Here is what I got for 10 point defects in crystals that contain tellurium. The table lists their distance to the site's neighbours, density of states near the Fermi level and change in volume per atom, all calculated with rev-vdW-DF2 in Quantum ESPRESSO.

| crystal | crystal structure | defect | mean distance to neighbours (Å) | DOS within 0.4 eV of the Fermi level (states/eV per atom) | change in volume (%) |
|---|---|---|---|---|---|
| GaGe2SbTe5 | P3m1 | Zn-doped, cell of 36 atoms | 2.9629 | 0.356 | -0.010 |
| TiMo3Te5Se3 | P3m1 | Bi-doped, cell of 36 atoms | 2.9007 | 0.341 | 1.240 |
| TiMoTe3Se | P3m1 | Sb-doped, cell of 24 atoms | 2.8874 | 0.485 | -1.137 |
| TaWTe2Se2 | P3m1 | 25% I | 2.8523 | 0.637 | -0.065 |
| HfTe2 | CdI2 type | 25% Ta, −2.4% biaxial strain in the (0001) plane | 2.8248 | 0.388 | -0.673 |
| InGe2SbTe5 | P3m1 | 20% Bi | 2.7962 | 0.401 | -0.206 |
| ZrTiPt2Te8 | P2/m | 12.5% Bi | 2.7915 | 0.499 | 0.862 |
| TiMoTe4 | P-6m2 | 25% Sb, +1.5% biaxial strain in the (0001) plane | 2.7492 | 0.829 | -1.897 |
| ZrMoTe4 | P-6m2 | 6.25% Br | 2.6549 | 0.531 | -0.609 |
| TiMoTe2S2 | P-6m2 | In-doped, cell of 24 atoms | 2.6379 | 0.712 | 4.374 |

Of all the entries, TiMoTe4 with 25% Sb comes out with the highest density of states near the Fermi level (0.829 states/eV per atom), while the lowest density of states near the Fermi level belongs to Bi-doped TiMo3Te5Se3 (0.341 states/eV per atom). The distance to the site's neighbours and the density of states near the Fermi level run against each other fairly well: a larger distance to the site's neighbours mostly means a lower density of states near the Fermi level, with some exceptions. One case that doesn't fit is Sb-doped TiMoTe3Se compared with HfTe2 with 25% Ta. The distance to the site's neighbours of Sb-doped TiMoTe3Se is 2.8874 Å and that of HfTe2 with 25% Ta is 2.8248 Å, but the density of states near the Fermi level of Sb-doped TiMoTe3Se (0.485 states/eV per atom) is higher than the 0.388 states/eV per atom of HfTe2 with 25% Ta.